The table lists 12 crystals of space group P4/mmm with their bulk modulus and volume per atom, calculated with PET-MAD-S 1.6 in UPET 0.3.1.

| crystal | bulk modulus (GPa) | volume per atom (Å³) |
|---|---|---|
| Cs2GeSnI6 | 16.76 | 45.11 |
| Rb4HCl3 | 15.26 | 34.75 |
| TiNbSi2 | 129.30 | 16.52 |
| HgGeTeS | 60.71 | 24.67 |
| Te | 47.63 | 32.44 |
| ZnCd2Br4F2 | 33.68 | 27.34 |
| Al2SbAs | 74.21 | 21.02 |
| NaCuBr2 | 35.90 | 22.10 |
| SrCaPBr | 42.04 | 28.53 |
| ZrHfSi2 | 124.15 | 19.12 |
| ZrHfN2 | 218.46 | 11.89 |
| ZrAg | 104.82 | 19.83 |

Among these crystals, ZrHfN2 has the smallest volume per atom, 11.89 Å³, while that of Cs2GeSnI6 is largest, 45.11 Å³. The bulk modulus and the volume per atom tend to move in opposite directions: a higher bulk modulus usually means a smaller volume per atom. The tendency does not hold for Te and ZnCd2Br4F2. Although Te has the higher bulk modulus, 47.63 GPa compared with 33.68 GPa, its volume per atom of 32.44 Å³ is larger than the 27.34 Å³ of ZnCd2Br4F2. Of the crystals listed, 3 contain zirconium. Their mean volume per atom is 16.95 Å³, compared with 28.05 Å³ for the others.